# Overview of the calculated minimum direct gap, longitudinal speed of sound and bulk modulus of crystals of three elements

The minimum direct gap, longitudinal speed of sound and bulk modulus reported here for 10 crystals of three elements are calculated values. They were obtained with CP2K, using optB88-vdW. The column for the mean atomic mass contains no calculated results, since this quantity is determined by the formula.

```
crystal,minimum direct gap (eV),mean atomic mass (u),longitudinal speed of sound (km/s),bulk modulus (GPa)
MgSnO3 (cubic perovskite),1.7,38.2,7.05,142.6
CaSnO3 (cubic perovskite),2.1,41.4,7.05,139.6
LiAgCl2 (R3m),2.3,46.4,3.06,25.0
LiInSi (half-Heusler),0.2,49.9,5.01,47.6
PbZrO3 (cubic perovskite),2.5,69.3,5.87,160.6
TiPdSn (half-Heusler),1.2,91.0,4.81,114.1
LaTlS2 (R-3m),2.5,101.9,3.63,44.5
ZrPdSn (half-Heusler),1.0,105.5,4.84,115.0
LaTlSe2 (R-3m),2.1,125.3,3.24,38.8
HfPdSn (half-Heusler),1.3,134.5,4.33,120.1
```

The highest bulk modulus in the table is found for PbZrO3, at 160.6 GPa, and the lowest for LiAgCl2, at 25.0 GPa. The bulk moduli and longitudinal speeds of sound in the table are broadly correlated: crystals with a higher bulk modulus mostly show a higher longitudinal speed of sound. An exception to this trend is HfPdSn: its bulk modulus is higher than that of LiInSi (120.1 GPa vs 47.6 GPa), yet its longitudinal speed of sound is lower (4.33 km/s vs 5.01 km/s). Descending the group in the series TiPdSn 114.1 GPa, ZrPdSn 115.0 GPa, HfPdSn 120.1 GPa leads to a higher bulk modulus at every step.